For 10 films that contain aluminium, the electron affinity and band gap were calculated with revPBE+D3(BJ) in CP2K. The results follow. Relaxation of the structures was done separately, with PBEsol, before the present calculations.

| crystal | crystal structure | film | electron affinity (eV) | band gap (eV) |
|---|---|---|---|---|
| AlIn2Cu3O6(100) | C2/m | 14.1 Å | 5.4 | 0.2 |
| GaAlAs2(11-20) | R3m | 6.0 Å | 4.8 | 0.3 |
| AlGa2In2P5(11-20) | R3m | 6.0 Å | 4.7 | 0.6 |
| AlGaBP3(010) | Imm2 | 7.2 Å | 4.7 | 0.3 |
| AlIn2BN4(100) | I-4 | 11.4 Å | 4.5 | 0.4 |
| AlGaSbP(11-20) | R3m | 8.2 Å | 4.0 | 1.0 |
| Al2Ga2InAs5(100) | I-4m2 | 8.1 Å | 3.8 | 1.0 |
| Al5SbAs4(11-20) | R3m | 4.1 Å | 3.7 | 1.8 |
| GaAlP2(010) | Pmc2_1 | 13.3 Å | 3.7 | 1.7 |
| La2AlGaO6(100) | I4/m | 8.1 Å | 2.7 | 3.3 |

At the two ends of the range in electron affinity stand AlIn2Cu3O6(100), with 5.4 eV, and La2AlGaO6(100), with 2.7 eV. Crystals with a larger band gap tend to have a smaller electron affinity. Compare AlGa2In2P5(11-20) and AlIn2BN4(100). The band gap is larger for AlGa2In2P5(11-20) (0.6 eV) than for AlIn2BN4(100) (0.4 eV), while the electron affinity is larger for AlGa2In2P5(11-20) (4.7 eV) than for AlIn2BN4(100) (4.5 eV). Dividing the table by whether the crystals contain indium gives 4 crystals with a mean electron affinity of 4.6 eV and a remainder with a mean of 3.9 eV.